### Net spin moment per atom and density of states near the Fermi level for films with (001) faces

Set: 6 films with (001) faces. Quantities: net spin moment per atom and density of states near the Fermi level. Source: r2SCAN+rVV10 calculations in VASP 6.6.1. Structures come from an earlier relaxation with PBE.

| crystal | crystal structure | film | net moment per atom (μB) | DOS within 0.2 eV of the Fermi level (states/eV per atom) |
|---|---|---|---|---|
| Fe3Ni2(001) | C2/m | 16.5 Å | 1.981 | 0.80 |
| Fe(001) | bcc | 21.2 Å | 2.693 | 0.68 |
| FeGe(001) | P2_13 | 9.3 Å | 1.092 | 0.64 |
| Fe4Co(001) | I4/mmm | 21.4 Å | 2.565 | 0.61 |
| TiVSi4(001) | P2/c | 6.1 Å | 0.195 | 0.50 |
| CrTe(001) | rock salt | 11.4 Å | 2.000 | 0.47 |

The net spin moment per atom and the density of states near the Fermi level show no clear relation in this table. The net spin moment per atom is largest for Fe(001) and smallest for TiVSi4(001). The two values are 2.693 μB and 0.195 μB. Fe3Ni2(001) and CrTe(001) nearly match in net spin moment per atom (1.981 μB, 2.000 μB). In density of states near the Fermi level they are well apart (0.80 states/eV per atom, 0.47 states/eV per atom).